## Results for point defects in crystals that contain antimony: change in volume per atom and distance to the site's neighbours

For 10 point defects in crystals that contain antimony, I calculated the change in volume per atom and distance to the site's neighbours with WC in SIESTA 5.4.2, and the results are in the table below.

| crystal | crystal structure | defect | change in volume (%) | mean distance to neighbours (Å) |
|---|---|---|---|---|
| AlIn3SbAsP2 | Pm | 8.33% Zn | -2.10 | 2.4905 |
| InSb | zinc blende | Ti-doped, cell of 32 atoms | -0.74 | 2.7071 |
| Sr2SbF | P4/mmm | 25% O | -0.65 | 2.4040 |
| InBSbN | P3m1 | 25% Si, −1.2% biaxial strain in the (0001) plane | 4.13 | 1.9582 |
| Li3Sb | P6_3/mmc | Pb-doped, cell of 24 atoms | 1.65 | 3.1483 |
| Na3Sb | P6_3/mmc | Cd-doped, cell of 24 atoms | -0.20 | 3.2189 |
| Ga2SbAs | P-4m2 | Se-doped, cell of 32 atoms | -0.11 | 2.6026 |
| ZnHgSn2Sb4 | I-4 | 12.5% Tl | 0.63 | 2.8955 |
| NiSb3 | Im-3 | 25% Fe | -1.28 | 2.5235 |
| CsHgSb | P6_3/mmc | Ge-doped, cell of 24 atoms | -1.46 | 2.6649 |

Of all the crystals here, Cd-doped Na3Sb has the largest distance to the site's neighbours (3.2189 Å) and InBSbN with 25% Si the smallest (1.9582 Å). As far as this table goes, knowing the distance to the site's neighbours tells you little about the change in volume per atom. Averaged over the 3 crystals that contain indium, the distance to the site's neighbours comes to 2.3853 Å. For the rest it is 2.7797 Å.